This table covers 11 crystals of space group C2/c. Its columns show the density, Poisson's ratio, Debye temperature and Young's modulus. Each value is the result of a calculation with SevenNet-l3i5, done in SevenNet 0.13.0.

```
crystal    density (g/cm³)  Poisson's ratio  elastic Debye temperature (K)  Young's modulus (GPa)
Sr3Si2P4             3.240           0.2733                         314.94                   64.1
Sr3Si2Sb4            4.545           0.3002                         182.39                   36.4
BaS2                 3.665           0.3035                         193.59                   31.5
CsGaS2               3.341           0.3115                         131.39                   14.1
PtP2                 8.138           0.3231                         278.23                  100.9
NiP2                 4.510           0.3292                         444.96                  128.5
PdP2                 5.434           0.3394                         294.26                   75.0
Co5B2                8.138           0.3505                         502.41                  217.7
GdNbSe4              6.114           0.3559                         195.97                   49.3
Mn5B2                7.481           0.3692                         502.87                  204.8
In2CuSn2             7.246           0.4224                         122.86                   22.9
```

There is a clear trend. A higher Poisson's ratio tends to come with a higher density. A few crystals may break it. Not every crystal fits. GdNbSe4 has a higher Poisson's ratio than PtP2, 0.3559 against 0.3231. Yet its density is lower, 6.114 g/cm³ against 8.138 g/cm³. Co5B2 and GdNbSe4 nearly match in Poisson's ratio (0.3505 and 0.3559). Their density values, 8.138 g/cm³ and 6.114 g/cm³, are far apart.